Listed below are 12 crystals that contain silver. Their shear modulus, Debye temperature and mean nearest-neighbour distance were calculated in UPET 0.3.1 with PET-OMat-S+D3(BJ).

```
crystal,structure,shear modulus (GPa),elastic Debye temperature (K),mean nearest-neighbour distance (Å)
TlAgHg2Te4,I-42m,12.52,134.4,2.7963
InAgBr4,P2_1/c,8.54,139.9,2.6841
InAgHg2Te4,I-42m,13.16,142.8,2.7896
RbIn2AgBr8,P-1,8.74,144.2,2.7269
KAgBr2,P4/mmm,9.94,163.1,3.0503
In2AgAsTe2,I-4m2,15.70,173.5,2.7067
Al2CuAgTe4,I-42m,16.81,194.1,2.5986
Ag2BiSbS4,C2/m,22.83,224.7,2.7415
ZnAgPS4,I-4,14.01,234.9,2.1631
Ag2BiAsS4,C2/m,23.95,236.3,2.6630
LiAgB2S4,I-4,31.28,396.5,2.0619
AgSi2P3,Imm2,38.67,401.3,2.2608
```

- Mean nearest-neighbour distance is largest for KAgBr2 (3.0503 Å) and smallest for LiAgB2S4 (2.0619 Å).
- Where mean nearest-neighbour distance is larger, Debye temperature is mostly lower.
- Against the trend, KAgBr2 has a larger mean nearest-neighbour distance than InAgBr4, 3.0503 Å against 2.6841 Å, while its Debye temperature of 163.1 K is higher than the 139.9 K of InAgBr4.
- The tendency also fails for Ag2BiSbS4 and In2AgAsTe2: with a larger mean nearest-neighbour distance than In2AgAsTe2 (2.7415 Å against 2.7067 Å), Ag2BiSbS4 still has a higher Debye temperature (224.7 K against 173.5 K).

Not all crystals listed here are necessarily possible to make. Some exist only on paper, and calculations like these do not settle the question.